**Calculated mean nearest-neighbour distance and work function of films that contain molybdenum**

The values in this table come from PBE calculations in VASP and cover the mean nearest-neighbour distance and work function of 9 films that contain molybdenum.

| crystal | crystal structure | film | mean nearest-neighbour distance (Å) | work function (eV) |
|---|---|---|---|---|
| MoN(101) | I4/mmm | 8.3 Å | 1.9606 | 4.37 |
| VMoN2(10-10) | P-3m1 | 4.9 Å | 2.0304 | 4.56 |
| NbMoN2(11-20) | P-6m2 | 5.9 Å | 2.0765 | 3.99 |
| Mo3B2(100) | P4/mbm | 12.1 Å | 2.1389 | 4.43 |
| Ti3Co2Mo(110) | Fmm2 | 4.3 Å | 2.3418 | 3.57 |
| RuMo(11-20) | WC type | 6.9 Å | 2.6057 | 4.13 |
| ReMo(10-10) | R-3m | 6.4 Å | 2.6070 | 4.42 |
| W2Mo3(001) | – | 8 Å, W at the surface | 2.6530 | 4.24 |
| W3Mo(010) | Immm | 9.0 Å | 2.6885 | 4.74 |

The largest mean nearest-neighbour distance belongs to W3Mo(010) (2.6885 Å), the smallest to MoN(101) (1.9606 Å). Across these crystals, knowing the mean nearest-neighbour distance tells little about the work function.